### Data set: density, effective electron mass, minimum direct gap and mean nearest-neighbour distance of crystals of space group R-3m

What follows is a table of density, effective electron mass, minimum direct gap and mean nearest-neighbour distance for 13 crystals of space group R-3m, computed with VASP at the rev-vdW-DF2 level.

| crystal | density (g/cm³) | electron mass (mₑ) | minimum direct gap (eV) | mean nearest-neighbour distance (Å) |
|---|---|---|---|---|
| Pb3P2O8 | 7.6 | 0.566 | 3.489 | 1.76 |
| PbBr2 | 5.7 | 0.433 | 2.453 | 3.06 |
| ScInN2 | 6.5 | 0.714 | 2.412 | 2.28 |
| PbI2 | 6.0 | 0.330 | 2.155 | 3.25 |
| ZrNCl | 4.5 | 0.862 | 2.123 | 2.34 |
| Hf3Si3N8 | 8.0 | 0.496 | 1.859 | 1.97 |
| ZnI2 | 5.5 | 0.371 | 1.737 | 2.85 |
| GePbI2Br2 | 5.4 | 0.444 | 1.366 | 3.05 |
| Bi2TeSe2 | 7.6 | 0.116 | 0.516 | 2.97 |
| PdPt3S8 | 6.6 | 0.346 | 0.471 | 2.40 |
| La2GeI2 | 5.4 | 0.361 | 0.362 | 3.16 |
| SnBi2Te4 | 7.3 | 0.110 | 0.355 | 3.12 |
| PbBi2Se4 | 7.7 | 0.126 | 0.299 | 2.96 |

The minimum direct gap is largest for Pb3P2O8, with 3.489 eV, and smallest for PbBi2Se4, with 0.299 eV. As a rule, though not without exceptions, the crystals whose minimum direct gap is larger are also those whose effective electron mass is larger. An example that runs the other way is PbI2, whose minimum direct gap of 2.155 eV is larger than the 1.366 eV of GePbI2Br2, while its effective electron mass, 0.330 mₑ, is smaller than the 0.444 mₑ found for GePbI2Br2. Although the minimum direct gap of PbI2 is close to that of ZrNCl, at 2.155 eV compared with 2.123 eV, the two crystals have clearly different effective electron masses, 0.330 mₑ for PbI2 and 0.862 mₑ for ZrNCl.